Here are 12 crystals of space group P-4m2 with their density, volume per atom and band gap. The values come from PW91 calculations run in VASP.

```json
[
  {"crystal": "AlBN2", "density (g/cm³)": 3.335, "volume per atom (Å³)": 8.19, "band gap (eV)": 3.1},
  {"crystal": "ScTaO4", "density (g/cm³)": 7.426, "volume per atom (Å³)": 10.80, "band gap (eV)": 2.6},
  {"crystal": "GaAlN2", "density (g/cm³)": 4.628, "volume per atom (Å³)": 11.19, "band gap (eV)": 2.7},
  {"crystal": "LuTaO4", "density (g/cm³)": 10.317, "volume per atom (Å³)": 11.26, "band gap (eV)": 2.4},
  {"crystal": "YTaO4", "density (g/cm³)": 7.923, "volume per atom (Å³)": 11.66, "band gap (eV)": 2.4},
  {"crystal": "LaTaO4", "density (g/cm³)": 8.322, "volume per atom (Å³)": 12.77, "band gap (eV)": 2.0},
  {"crystal": "Si2GeC", "density (g/cm³)": 3.818, "volume per atom (Å³)": 15.31, "band gap (eV)": 0.0},
  {"crystal": "ZrHfS4", "density (g/cm³)": 5.333, "volume per atom (Å³)": 20.65, "band gap (eV)": 0.8},
  {"crystal": "GeSn2C", "density (g/cm³)": 5.878, "volume per atom (Å³)": 22.75, "band gap (eV)": 0.0},
  {"crystal": "Si7Ge8Sn", "density (g/cm³)": 4.045, "volume per atom (Å³)": 23.00, "band gap (eV)": 0.3},
  {"crystal": "Si3Ge4Sn", "density (g/cm³)": 4.282, "volume per atom (Å³)": 23.92, "band gap (eV)": 0.2},
  {"crystal": "GeSn3", "density (g/cm³)": 5.324, "volume per atom (Å³)": 33.43, "band gap (eV)": 0.0}
]
```

LuTaO4 has the highest density in the table (10.317 g/cm³), and AlBN2 has the lowest density (3.335 g/cm³). The volume per atom and the density don't appear to be related in any obvious way here. Density is the mean atomic mass divided by the volume per atom. With the mass in u and the volume in Å³, multiply by 1.6605 to get g/cm³. Compare GaAlN2 (volume per atom 11.19 Å³, density 4.628 g/cm³) with LuTaO4 (volume per atom 11.26 Å³, density 10.317 g/cm³): close in the first, clearly apart in the second. For the 4 crystals that contain tantalum, the mean density is 8.497 g/cm³. For all the others it is 4.580 g/cm³.